Numerical results for point defects in crystals that contain sulfur: distance to the site's neighbours and change in volume per atom

The following table holds the distance to the site's neighbours and change in volume per atom of 17 point defects in crystals that contain sulfur. The values come from calculations in UPET with PET-OMat-S+D3(BJ).

| crystal | crystal structure | defect | mean distance to neighbours (Å) | change in volume (%) |
|---|---|---|---|---|
| Zn2Cd2HgS5 | R3m | 20% Bi | 2.744 | 8.9 |
| PtSnS4 | P-3m1 | I-doped, cell of 24 atoms | 2.716 | 4.5 |
| Mo2SeS3 | Pmm2 | Te-doped, cell of 24 atoms | 2.696 | 1.9 |
| LiCSN | P6_3mc | 12.5% O | 1.175 | 1.3 |
| CdS | rock salt | Gd-doped, cell of 32 atoms | 2.751 | 1.3 |
| AgGaS2 | I-42d | 10% In | 2.468 | 1.3 |
| BeS | zinc blende | 3.7% As | 2.139 | 1.0 |
| WMoS4 | P-6m2 | Nb-doped, cell of 24 atoms | 2.446 | 0.6 |
| Sn2SeS3 | P3m1 | Sb-doped, cell of 24 atoms | 2.660 | 0.2 |
| HfSeS | Cm | 5.56% Sb | 2.870 | 0.2 |
| CuBiSCl2 | Cmcm | 16.7% Sn | 2.971 | -0.3 |
| In4TeSeS2 | R3m | Bi-doped, cell of 32 atoms | 2.928 | -0.4 |
| HfS3 | P2_1/m | Ta-doped, +1.5% biaxial strain in the (001) plane, cell of 32 atoms | 2.555 | -0.6 |
| Cd2SeS | P3m1 | Au-doped, cell of 36 atoms | 2.552 | -0.6 |
| AlGaS3 | R-3 | 12.5% Si | 2.361 | -0.8 |
| Sb2S3 | Pnma | Si-doped, cell of 40 atoms | 2.639 | -1.1 |
| SeS | P2 | 16.7% Sb | 2.644 | -1.8 |

The change in volume per atom is largest for Zn2Cd2HgS5 with 20% Bi, at 8.9 %, and smallest for SeS with 16.7% Sb, at -1.8 %. No consistent trend connects the distance to the site's neighbours with the change in volume per atom here. The mean change in volume per atom is 3.2 % among the 3 crystals that contain cadmium and 0.4 % among the others. The distance to the site's neighbours of Zn2Cd2HgS5 with 20% Bi, 2.744 Å, is close to that of Gd-doped CdS, 2.751 Å. Their changes in volume per atom differ clearly: 8.9 % against 1.3 %.